### Computed change in volume per atom, distance to the site's neighbours and maximum gap near the Fermi level of selected point defects in crystals that contain zinc

For 11 point defects in crystals that contain zinc, change in volume per atom, distance to the site's neighbours and maximum gap near the Fermi level were computed at the HSE06 level using the unnamed code and are summarized in the table.

```
crystal     crystal structure                      defect  change in volume (%)  mean distance to neighbours (Å)  max. gap near the Fermi level (eV)
Ba2ZnAsN               P2_1/m  Cu-doped, cell of 40 atoms                 -0.29                             1.90                               1.021
BaZn2O3                  Immm                      10% In                  3.07                             2.15                               2.666
Ba3ZnN2O               P4/mmm  As-doped, cell of 28 atoms                  5.15                             2.19                               1.653
ZnAl2O4                spinel   P-doped, cell of 28 atoms                  5.64                             2.27                               2.491
ZnGaNO                 Pca2_1  As-doped, cell of 32 atoms                  4.73                             2.30                               2.087
Cu2ZnSnSe4                I-4   S-doped, cell of 40 atoms                 -0.74                             2.37                               0.897
Cu2ZnSnS4               I-42m                      20% Hf                  0.10                             2.41                               1.513
Zn3Cd2Se4S                R3m  Ga-doped, cell of 40 atoms                 -0.17                             2.43                               1.345
ZnSnP2                  I-42d                      25% In                  4.67                             2.55                               1.271
ZnAg2I4                Pmn2_1  Cd-doped, cell of 28 atoms                  1.35                             2.81                               3.168
ZnTe                   P6_422                     3.7% Hg                  0.71                             2.83                               1.175
```

The maximum gap near the Fermi level of Cd-doped ZnAg2I4, 3.168 eV, is the maximum of the set. The minimum, 0.897 eV, belongs to S-doped Cu2ZnSnSe4. Crystals with a larger change in volume per atom tend to have a larger maximum gap near the Fermi level.

For As-doped Ba3ZnN2O and Cd-doped ZnAg2I4 the trend does not hold: As-doped Ba3ZnN2O has the larger change in volume per atom (5.15 %, 1.35 % for Cd-doped ZnAg2I4), and its maximum gap near the Fermi level of 1.653 eV is smaller than the 3.168 eV of Cd-doped ZnAg2I4. Averaged over the 4 crystals that contain oxygen, the maximum gap near the Fermi level is 2.224 eV. The other crystals average 1.484 eV.